Computed band gap, volume per atom, formation energy and density of crystals that contain magnesium

Using VASP 6.6.1 with PBEsol, the band gap, volume per atom, formation energy and density were calculated for 10 crystals that contain magnesium, and the table below presents them side by side.

<table>
<tr><th>crystal</th><th>structure</th><th>band gap (eV)</th><th>volume per atom (Å³)</th><th>formation energy (eV/atom)</th><th>density (g/cm³)</th></tr>
<tr><td>LiMg2Ge</td><td>F-43m</td><td>0.0</td><td>18.5</td><td>−0.1376</td><td>2.9</td></tr>
<tr><td>Mg3ZnSeS3</td><td>Pm</td><td>2.5</td><td>22.5</td><td>−1.2203</td><td>2.9</td></tr>
<tr><td>MgAg2</td><td>Immm</td><td>0.0</td><td>17.2</td><td>−0.1837</td><td>7.7</td></tr>
<tr><td>MgSnO2</td><td>P-6m2</td><td>0.0</td><td>15.4</td><td>−1.5737</td><td>4.7</td></tr>
<tr><td>Mg2Zn2CdO5</td><td>Imm2</td><td>0.8</td><td>12.7</td><td>−1.8592</td><td>4.9</td></tr>
<tr><td>Mg3Sb2</td><td>Pn-3m</td><td>0.4</td><td>28.9</td><td>−0.2405</td><td>3.6</td></tr>
<tr><td>Mg3Cu5SeS7</td><td>P3m1</td><td>0.0</td><td>19.2</td><td>−0.5892</td><td>3.8</td></tr>
<tr><td>MgZrN2</td><td>Ima2</td><td>0.3</td><td>17.3</td><td>−0.9757</td><td>3.5</td></tr>
<tr><td>Na4MgCd</td><td>I422</td><td>0.0</td><td>30.8</td><td>0.0314</td><td>2.1</td></tr>
<tr><td>MgZnAu6</td><td>P4/mmm</td><td>0.0</td><td>16.5</td><td>−0.2704</td><td>16.0</td></tr>
</table>

If we order the crystals by density, we see that those with a higher density mostly have a smaller volume per atom, though not in every case. A counterexample is provided by Mg3Sb2, whose density of 3.6 g/cm³ is higher than the 2.9 g/cm³ of LiMg2Ge, while its volume per atom (28.9 Å³) is nevertheless larger than the 18.5 Å³ of LiMg2Ge. The larger volume per atom of Mg3Sb2 would on its own lower its density, yet Mg3Sb2 is still denser than LiMg2Ge. This follows entirely from the mass of its atoms: their average is 63.29 u, while that of LiMg2Ge is 32.05 u. As density equals the mean atomic mass divided by the volume per atom, the greater mass outweighs the greater volume. MgAg2 and MgSnO2 also do not follow the pattern, since MgAg2 has the higher density of the two, 7.7 g/cm³ to 4.7 g/cm³, while its volume per atom of 17.2 Å³ is larger than the 15.4 Å³ of MgSnO2. Although the atoms of MgAg2 are spread over more volume than those of MgSnO2, MgAg2 has the higher density. What decides the matter is the average atomic mass, which is 80.02 u for MgAg2 and 43.75 u for MgSnO2. Because density is this mass divided by the volume per atom, the heavier atoms win out. The volume per atom ranges from 12.7 Å³ for Mg2Zn2CdO5 up to 30.8 Å³ for Na4MgCd, so these two crystals mark the smallest and the largest volume per atom in the table.